Listed below are 6 crystals that contain nitrogen together with their Young's modulus, net spin moment per atom, elastic constant C44 and transverse speed of sound, as obtained from calculations with PBE in the unnamed plane-wave code.

```
crystal	Young's modulus (GPa)	net moment per atom (μB)	C44 (GPa)	transverse speed of sound (km/s)
VN (rock salt)	418.42	0.000	131	5.14
ZrHfCrN3 (I4mm)	346.07	0.434	118	3.94
Cr3InN4 (Pm-3m)	304.77	1.096	124	4.29
V3InN4 (Pm-3m)	290.91	0.497	110	4.13
CrN (rock salt)	262.04	1.222	87	4.07
Fe4N (Pm-3m)	139.71	1.985	38	2.65
```

The largest net spin moment per atom in the table belongs to Fe4N (1.985 μB), whereas the smallest net spin moment per atom is found for VN (0.000 μB). Crystals with a larger net spin moment per atom tend to have a lower Young's modulus, although the relation is not strict. Against this tendency, Cr3InN4 has a larger net spin moment per atom than V3InN4 (1.096 μB and 0.497 μB) but a higher Young's modulus (304.77 GPa and 290.91 GPa).